This file holds density, formation energy and volume per atom for 17 crystals that contain calcium. The values come from MACE-MPA-0 calculations run in MACE. The mean atomic mass is not a calculated result. It follows from the formula.

```
crystal        structure  density (g/cm³)  mean atomic mass (u)  formation energy (eV/atom)  volume per atom (Å³)
CaMg3              Fm-3m              1.8                  28.2                     -0.0477                  25.8
CaSi2             P4_132              2.5                  32.1                     -0.3295                  21.4
Ca5Si3            I4/mcm              2.2                  35.6                     -0.4899                  26.9
Ca2Mg4Bi3As           Cm              5.1                  87.9                     -0.6185                  28.9
Ca8Sb4H2O         I4/mmm              3.7                  55.0                     -1.2604                  24.4
CaBi2O6           Pmn2_1              6.8                  61.6                     -1.4174                  15.1
CaO2            fluorite              2.8                  24.0                     -1.6552                  14.1
Ca4SbAsO            I4mm              3.5                  53.3                     -1.7187                  25.0
CaPtO3              Cmcm              8.0                  56.6                     -1.7300                  11.8
Ca2LiBiO4         P4/mmm              5.0                  45.0                     -1.9208                  15.0
CaSO4             P6_222              2.5                  22.7                     -2.3772                  15.3
CaAlInO4             R3m              4.5                  35.1                     -2.5334                  13.0
Ba2SrCaNb4O12     I4/mmm              5.8                  48.3                     -2.8853                  13.8
NaCaHfNbO6         F-43m              5.3                  43.0                     -2.9934                  13.4
BaCaTiNbO6          P4mm              5.2                  41.4                     -3.0545                  13.2
CaZrTa2O8             C2              7.1                  51.8                     -3.2176                  12.1
BaCaTi2O6            R3m              4.8                  36.9                     -3.2195                  12.7
```

- The volume per atom is largest for Ca2Mg4Bi3As and smallest for CaPtO3. The values are 28.9 Å³ and 11.8 Å³.
- Crystals with a higher formation energy mostly have a larger volume per atom as well. There are exceptions.
- The trend does not hold for CaPtO3 and NaCaHfNbO6. Formation energy: -1.7300 eV/atom for CaPtO3, -2.9934 eV/atom for NaCaHfNbO6. Volume per atom: 11.8 Å³ for CaPtO3, 13.4 Å³ for NaCaHfNbO6. So CaPtO3 has the higher formation energy, but its volume per atom is smaller.
- Likewise, CaO2 has a higher formation energy than CaSO4, -1.6552 eV/atom against -2.3772 eV/atom, but a smaller volume per atom, 14.1 Å³ against 15.3 Å³.
- 13 crystals in the table contain oxygen. Their mean volume per atom is 15.3 Å³, against 25.8 Å³ for the rest.
- Compare Ca4SbAsO (formation energy -1.7187 eV/atom, volume per atom 25.0 Å³) with CaPtO3 (formation energy -1.7300 eV/atom, volume per atom 11.8 Å³). The formation energy is close, the volume per atom is clearly different.